Crystals with the Heusler structure that contain germanium and their density of states near the Fermi level and lattice parameter a

Below are 7 crystals with the Heusler structure that contain germanium. We calculated their density of states near the Fermi level and lattice parameter a with PBEsol, using VASP.

```
crystal  DOS within 0.2 eV of the Fermi level (states/eV per atom)  a (Å)
MnRh2Ge                                                      0.516   6.00
VCo2Ge                                                       1.228   5.69
LiAg2Ge                                                      0.240   6.30
NiRuGe2                                                      0.891   5.96
MnPd2Ge                                                      0.497   6.12
BePt2Ge                                                      0.502   5.99
MnRu2Ge                                                      0.611   5.93
```

Crystals with a larger lattice parameter a tend to have a lower density of states near the Fermi level. The trend is not strict. For MnRh2Ge the lattice parameter a is 6.00 Å, for BePt2Ge it is 5.99 Å. So MnRh2Ge has the larger lattice parameter a. But the density of states near the Fermi level of MnRh2Ge (0.516 states/eV per atom) is higher than that of BePt2Ge (0.502 states/eV per atom). VCo2Ge has the highest density of states near the Fermi level in the table, with 1.228 states/eV per atom. LiAg2Ge has the lowest density of states near the Fermi level, with 0.240 states/eV per atom.